### Point defects in crystals that contain zinc: outward shift of the neighbours, defect formation energy and maximum shift of a host atom

The following table gathers 20 point defects in crystals that contain zinc. For each of them, the outward shift of the neighbours, defect formation energy and maximum shift of a host atom were obtained by calculation with PET-OMat-S in UPET.

| crystal | crystal structure | defect | mean outward shift of neighbours (Å) | defect formation energy (eV) | max. shift of a host atom (Å) |
|---|---|---|---|---|---|
| MgZnO2 | P3m1 | Mg vacancy, +2% biaxial strain in the (0001) plane, cell of 35 atoms | 0.2 | 8.102 | 0.379 |
| ZnSiN2 | R-3m | Si vacancy, cell of 27 atoms | 0.2 | 6.627 | 0.233 |
| ZnCdSe2 | R3m | Cd-on-Zn antisite, +2% biaxial strain in the (0001) plane, cell of 28 atoms | 0.2 | 0.085 | 0.154 |
| Zn4CdHgTe6 | P3m1 | Hg-on-Te antisite (site 1 of 6), cell of 36 atoms | 0.1 | 2.603 | 0.326 |
| MgZn2O3 | P-3m1 | Zn vacancy, +3% biaxial strain in the (0001) plane, cell of 23 atoms | 0.1 | 4.351 | 0.147 |
| ZnGeN2 | P3m1 | Zn vacancy, cell of 35 atoms | 0.1 | 3.845 | 0.123 |
| Zn2Cd3HgSe6 | P3m1 | Se vacancy (site 3 of 6), cell of 35 atoms | 0.1 | 1.651 | 1.719 |
| Sr3Zn4Sb4 | Immm | Zn vacancy, cell of 32 atoms | 0.0 | -0.595 | 0.609 |
| Ca2ZnN2 | I4/mmm | N vacancy, cell of 24 atoms | 0.0 | 1.313 | 0.214 |
| Zn2BeTeSe2 | P3m1 | Zn-on-Te antisite, cell of 24 atoms | 0.0 | 3.867 | 0.137 |
| ZnS | P6_3mc | Zn vacancy (site 2 of 2), +1.6% biaxial strain in the (0001) plane, cell of 31 atoms | 0.0 | 3.884 | 0.103 |
| Zn2Pt | antifluorite | Pt vacancy, cell of 23 atoms | 0.0 | 0.645 | 0.007 |
| Zn6SeS5 | P3m1 | Zn vacancy (site 1 of 6), cell of 35 atoms | 0.0 | 3.748 | 0.100 |
| Th3LaZn2 | Fmm2 | La vacancy, cell of 23 atoms | 0.0 | 2.164 | 0.183 |
| Mg2ZnO3 | Pmmm | Mg-on-Zn antisite, cell of 48 atoms | 0.0 | -2.808 | 0.031 |
| Li4ZnRh2Pb | R3m | Li vacancy (site 4 of 4), cell of 31 atoms | -0.1 | 1.174 | 0.313 |
| ZnSnBi2 | R3m | Sn-on-Bi antisite (next to 1 Sn and 3 Zn), cell of 28 atoms | -0.1 | 0.226 | 0.136 |
| BaZnAsF | P4/nmm | As vacancy, cell of 31 atoms | -0.2 | 2.239 | 0.179 |
| MgZnCd2S4 | P3m1 | S vacancy (next to 1 Cd and 3 Mg), cell of 31 atoms | -0.2 | 3.511 | 0.846 |
| Mg2ZnHg2Te5 | Cm | Hg vacancy (site 1 of 2), cell of 29 atoms | -0.2 | 1.763 | 0.313 |

Between the defect formation energy and the maximum shift of a host atom no clear relation can be seen in this table. The defect energies assume neutral defects, with atoms exchanged with the pure elements.